For 10 films with (100) faces, the density of states near the Fermi level and work function were calculated with the unnamed plane-wave code at the HSE06 level. The results are given in the table. All structures had been relaxed previously, using r2SCAN.

```
crystal	crystal structure	film	DOS within 0.2 eV of the Fermi level (states/eV per atom)	work function (eV)
Ca2CuO3(100)	Immm	9.7 Å	0.2	3.1
Nb2Ni(100)	I4/mcm	9.2 Å	0.8	3.6
Sc2AlSi2(100)	P4/mbm	13.1 Å	0.4	3.6
Zn3Ru(100)	I4/mmm	3.7 Å	0.5	3.7
TaMoO4(100)	Cmmm	10.4 Å	0.3	4.1
Ti2MoGe2(100)	P4/mbm	13.2 Å	0.5	4.4
ZnGaCuIr(100)	I-4m2	7.6 Å	0.3	4.4
V8N(100)	P4_2/mnm	4.3 Å	0.8	4.6
Sr2Cu3O5(100)	Cmmm	7.8 Å	0.3	4.6
La2SbTe3(100)	P4/nmm	11.1 Å	0.4	4.8
```

For the crystals listed, the work function does not follow the density of states near the Fermi level in any evident way.